Computed maximum shift of a host atom and maximum gap near the Fermi level across point defects in crystals that contain germanium

This table holds calculated maximum shift of a host atom and maximum gap near the Fermi level for 9 point defects in crystals that contain germanium. The method was r2SCAN+D3(BJ), and the program was the unnamed code.

```
crystal	crystal structure	defect	max. shift of a host atom (Å)	max. gap near the Fermi level (eV)
Th2SiGeO8	I-4m2	Si vacancy, cell of 47 atoms	0.08	3.8
GeO2	P4_2/mnm	Ge vacancy, cell of 47 atoms	0.10	2.3
Si2GeN4	Imma	Ge vacancy, cell of 55 atoms	0.13	1.4
Ti3GeO8	C2/m	O vacancy (site 1 of 3), cell of 47 atoms	0.32	1.3
In2Ge2O7	Fd-3m	Ge vacancy, cell of 43 atoms	0.30	1.1
Zn2SiGeAs4	I-4	Zn vacancy (site 1 of 2), cell of 39 atoms	0.25	1.0
Ge3As2P	C2/m	Li interstitial, cell of 37 atoms	0.21	0.7
SiGe3Sn2N8	R3m	Sn vacancy (4-fold site), cell of 27 atoms	0.10	0.5
Sc2Au2GeSn	P-4m2	Sc vacancy (site 1 of 2), cell of 23 atoms	0.11	0.4
```

Top of the range in maximum shift of a host atom: the O vacancy in Ti3GeO8, 0.32 Å. Bottom: the Si vacancy in Th2SiGeO8, 0.08 Å. Sorting by maximum gap near the Fermi level does not sort the maximum shift of a host atom in any clear way.